This table brings together 16 crystals of space group P3m1 and reports their transverse speed of sound, mean nearest-neighbour distance, elastic constant C33 and shear modulus, which we compute with PET-OMat-S in UPET 0.3.1.

```
crystal      transverse speed of sound (km/s)  mean nearest-neighbour distance (Å)  C33 (GPa)  shear modulus (GPa)
NbMoCN                                    4.5                               2.2059      622.7                  168
ZrNb3C2N2                                 4.2                               2.2391      507.1                  134
B3P2N                                     6.9                               1.7750      497.6                  145
Ta3Nb5P8                                  3.8                               2.5482      438.6                  120
Zr2HfCN2                                  4.0                               2.2926      395.5                  145
ZrHfVN3                                   3.8                               2.1866      384.5                  132
MnFeNi9Pt                                 3.0                               2.4979      353.6                   89
Al3CoNiIr                                 2.5                               2.5107      345.3                   53
CoNi2W2Si4                                2.5                               2.3616      252.8                   52
Al4In4AsN7                                3.2                               2.0105      243.9                   55
TaGe2B                                    2.1                               2.2855      212.0                   35
In2BSb2As                                 2.0                               2.4798      112.4                   22
Mg3Zn2CdS6                                2.7                               2.4210      103.2                   22
Cd4Hg2Se5S                                1.6                               2.6631       74.9                   15
Cd3HgTe2Se2                               1.5                               2.7519       63.5                   14
Cd2PCl                                    1.6                               2.5705       24.7                   10
```

The mean nearest-neighbour distance ranges from 1.7750 Å for B3P2N to 2.7519 Å for Cd3HgTe2Se2. As a rule, the crystals with the higher transverse speed of sound show the smaller mean nearest-neighbour distance. Ta3Nb5P8 and TaGe2B run against this trend: Ta3Nb5P8 has the higher transverse speed of sound (3.8 km/s against 2.1 km/s), yet its mean nearest-neighbour distance is larger, 2.5482 Å against 2.2855 Å. Whether all of these crystals can be made is a question that calculations of this kind do not answer, and some of them exist only on paper.